## Computed band gaps of selected crystals that contain silicon

Calculations with GLLB-SC in GPAW 26.7.0 supplied the band gaps shown below for 7 crystals that contain silicon. The crystal structures had previously been relaxed with r2SCAN. The mean atomic mass is not a calculated result but follows directly from the formula.

| crystal | band gap (eV) | mean atomic mass (u) |
|---|---|---|
| TiSiGeO6 (P2) | 6.84 | 27.2 |
| OsSi (P2_13) | 0.69 | 109.2 |
| MgSi2SnN4 (Cm) | 2.38 | 31.9 |
| Si5Ge6Sn (Pm) | 0.57 | 57.9 |
| Si2GeC (I-42d) | 1.04 | 35.2 |
| ZrSiC2 (R3m) | 2.06 | 35.8 |
| Si2Ge (Imm2) | 0.95 | 42.9 |

There is a general tendency for the band gap to be smaller in crystals with a higher mean atomic mass. Compared with Si5Ge6Sn, OsSi has the higher mean atomic mass (109.2 u against 57.9 u) and yet the larger band gap (0.69 eV against 0.57 eV). The band gap ranges from 0.57 eV for Si5Ge6Sn to 6.84 eV for TiSiGeO6.